In the table that follows, 14 films that contain indium are listed together with their minimum direct gap, ionisation energy and electron affinity. These values were not measured but calculated, with PBEsol in GPAW 26.7.0. The atomic positions and cells had been relaxed with r2SCAN before the present calculations were made.

| crystal | crystal structure | film | minimum direct gap (eV) | ionisation energy (eV) | electron affinity (eV) |
|---|---|---|---|---|---|
| GaIn2SbAs2(010) | Imm2 | 12.9 Å | 0.56 | 4.513 | 3.95 |
| NaInSe2(11-20) | R-3m | 9.9 Å | 0.90 | 4.923 | 4.02 |
| ZnIn2Se4(101) | I-42m | 10.2 Å | 1.05 | 5.617 | 4.58 |
| Ga3InSb2As2(11-20) | P3m1 | 6.4 Å | 0.46 | 4.909 | 4.45 |
| InCl(001) | Cmcm | 6.7 Å | 2.13 | 5.141 | 3.15 |
| LiInO2(110) | I4_1/amd | 9.2 Å | 1.61 | 5.475 | 3.89 |
| InHO2(100) | Pmn2_1 | 10.0 Å | 1.70 | 6.494 | 4.85 |
| GaInSbP(11-20) | P3m1 | 6.3 Å | 0.71 | 4.864 | 4.54 |
| AlIn2As3(010) | Imm2 | 18.9 Å | 0.71 | 4.863 | 4.15 |
| AlIn2Sb2As(010) | Imm2 | 19.8 Å | 0.28 | 4.588 | 4.31 |
| In2SbAs(11-20) | R3m | 4.5 Å | 1.60 | 4.889 | 3.54 |
| Ga3In2As5(010) | Cm | 8.2 Å | 1.13 | 4.897 | 3.82 |
| GaIn3P4(010) | Cm | 6.1 Å | 1.26 | 5.509 | 4.28 |
| AlIn2Sb3(010) | Imm2 | 6.8 Å | 0.74 | 4.642 | 4.36 |

As a tendency, the ionisation energy increased along with the minimum direct gap across the table. One exception was AlIn2Sb3(010): its minimum direct gap was larger than that of Ga3InSb2As2(11-20) (0.74 eV against 0.46 eV), yet its ionisation energy, 4.642 eV, was lower than the 4.909 eV of Ga3InSb2As2(11-20).